The band gaps of 6 crystals that contain tellurium are listed below. They were computed with VASP 6.6.1, using optB86b-vdW. These calculations start from structures relaxed with r2SCAN+D3(BJ). The column with the mean atomic mass is not a computed result. It is derived from the formula.

| crystal | band gap (eV) | mean atomic mass (u) |
|---|---|---|
| Sn4TeSe4S3 (P3m1) | 0.531 | 84.5 |
| As2Te3 (C2/m) | 0.427 | 106.5 |
| BiSb3Te2Se4 (Cm) | 0.422 | 114.5 |
| TaTeS (R3m) | 0.000 | 113.5 |
| HfSnTe3S (Pm) | 0.000 | 118.7 |
| NbW3Te4S4 (Pm) | 0.000 | 106.9 |

The mean atomic mass is almost equal for As2Te3 (106.5 u) and NbW3Te4S4 (106.9 u). The band gap, however, is 0.427 eV for As2Te3 and 0.000 eV for NbW3Te4S4. In most cases, a higher mean atomic mass goes with a smaller band gap. Compare BiSb3Te2Se4 with NbW3Te4S4. The mean atomic mass is higher for BiSb3Te2Se4 (114.5 u) than for NbW3Te4S4 (106.9 u). Still, the band gap of BiSb3Te2Se4 is larger, at 0.422 eV against 0.000 eV.